For 16 films that contain iron, we calculate the surface energy and mean nearest-neighbour distance with EAM, running the calculations in LAMMPS 22 Jul 2025, and collect the results in the table below.

```
crystal         crystal structure    film  surface energy (J/m²)  mean nearest-neighbour distance (Å)
Fe3Ni2(100)                  C2/m  11.3 Å                  1.942                               2.3968
Fe2Ni(0001)                 P-3m1  12.3 Å                  1.887                               2.4250
Fe2CoNi(110)               P4/mmm   7.2 Å                  1.763                               2.4921
Fe3Co2(001)                I4/mmm  14.1 Å                  1.814                               2.4530
FePd(11-20)                  R-3m   8.2 Å                  1.815                               2.5812
FeNi(100)                  P4/nmm   7.3 Å                  1.978                               2.4162
Fe3Ni4(001)                  C2/m  17.4 Å                  1.925                               2.4253
FeNi4(100)                   C2/m   3.6 Å                  1.976                               2.4215
FeCo2Pt(110)                 Pmmm   4.2 Å                  2.278                               2.5025
FeCo(100)                    Cmmm   9.9 Å                  2.002                               2.4373
FeCo2Ni(100)                I-4m2   3.5 Å                  1.950                               2.4785
Fe4CoPt5(110)              P4/mmm   5.7 Å                  2.643                               2.5658
FeMo(010)                    Cmme   6.3 Å                  1.733                               2.5450
Fe4Ni(110)                   I4/m   4.4 Å                  1.804                               2.4272
Fe3CoNiPd(010)               Amm2   7.4 Å                  1.724                               2.5032
Fe3CoNiPt(010)               Amm2   5.6 Å                  2.145                               2.4814
```

The surface energy ranges from 1.724 J/m² for Fe3CoNiPd(010) up to 2.643 J/m² for Fe4CoPt5(110). This set of crystals reveals no clear connection between the mean nearest-neighbour distance and the surface energy. FeCo2Pt(110) and Fe3CoNiPd(010) have nearly the same mean nearest-neighbour distance, 2.5025 Å and 2.5032 Å, but clearly different surface energies, 2.278 J/m² and 1.724 J/m². On average, the surface energy comes to 2.355 J/m² for the 3 crystals that contain platinum and to 1.870 J/m² for the rest.